Below you will find 11 crystals of space group Pmmm, together with their lattice parameter a and density. These numbers were calculated using SIESTA 5.4.2 and vdW-DF-C09. The mean atomic mass is included for comparison. It follows from the formula rather than from the calculations.

| crystal | a (Å) | mean atomic mass (u) | density (g/cm³) |
|---|---|---|---|
| Mg2ZnO3 | 3.008 | 27.00 | 4.7 |
| SrCaTiSnO6 | 3.989 | 39.03 | 5.2 |
| Al4CoNi2Cu | 2.866 | 43.47 | 6.0 |
| Al4CoNi2Rh | 2.891 | 48.39 | 6.6 |
| TiNb7N8 | 3.092 | 50.64 | 8.0 |
| CdCoO2 | 3.217 | 50.84 | 7.4 |
| ZrNb7N8 | 3.125 | 53.35 | 8.2 |
| Nb7MoN8 | 3.106 | 53.65 | 8.4 |
| HfNb7N8 | 3.119 | 58.81 | 9.1 |
| Al4CoNi2Ir | 2.911 | 59.56 | 8.1 |
| InCuAgIr | 3.860 | 119.61 | 12.7 |

- As a rule, crystals with a higher mean atomic mass also have a higher density, though there are exceptions.
- Compared with Nb7MoN8, Al4CoNi2Ir has the higher mean atomic mass (59.56 u against 53.65 u), yet its density of 8.1 g/cm³ is lower than the 8.4 g/cm³ of Nb7MoN8.
- Al4CoNi2Ir has heavier atoms than Nb7MoN8, yet it is the less dense of the two. Its atoms take up more room, at 12.28 Å³ compared with 10.55 Å³, and since density is mean atomic mass over volume per atom, that is enough to account for it.
- Look at TiNb7N8 8.0 g/cm³, ZrNb7N8 8.2 g/cm³, HfNb7N8 9.1 g/cm³. Here one element is replaced by the next one down its group each time, and the density goes up with every step.